# Calculated work function and surface energy of films with (001) faces

The following table gives work function and surface energy for 10 films with (001) faces. The values were obtained with PBE, as implemented in Quantum ESPRESSO.

<table>
<tr><th>crystal</th><th>crystal structure</th><th>film</th><th>work function (eV)</th><th>surface energy (J/m²)</th></tr>
<tr><td>Cd(001)</td><td>fcc</td><td>13.5 Å</td><td>4.2</td><td>0.5</td></tr>
<tr><td>W(001)</td><td>bcc</td><td>6.4 Å</td><td>4.1</td><td>4.0</td></tr>
<tr><td>ZrAs2(001)</td><td>Pnma</td><td>13.7 Å</td><td>4.2</td><td>1.2</td></tr>
<tr><td>CoGe(001)</td><td>P2_13</td><td>4.6 Å</td><td>4.5</td><td>1.3</td></tr>
<tr><td>Zr2Ag(001)</td><td>I4/mmm</td><td>6.1 Å</td><td>3.7</td><td>2.3</td></tr>
<tr><td>CuAu4(001)</td><td>C2/m</td><td>17.5 Å</td><td>5.0</td><td>0.8</td></tr>
<tr><td>KMnS2(001)</td><td>C2/c</td><td>7.3 Å</td><td>4.5</td><td>0.5</td></tr>
<tr><td>CuAsS(001)</td><td>Pnma</td><td>5.5 Å</td><td>4.7</td><td>0.8</td></tr>
<tr><td>LaBi(001)</td><td>rock salt</td><td>6.7 Å</td><td>3.7</td><td>0.4</td></tr>
<tr><td>MoSi2(001)</td><td>I4/mmm</td><td>11.8 Å</td><td>4.5</td><td>2.3</td></tr>
</table>

For these crystals, the work function and the surface energy appear unrelated.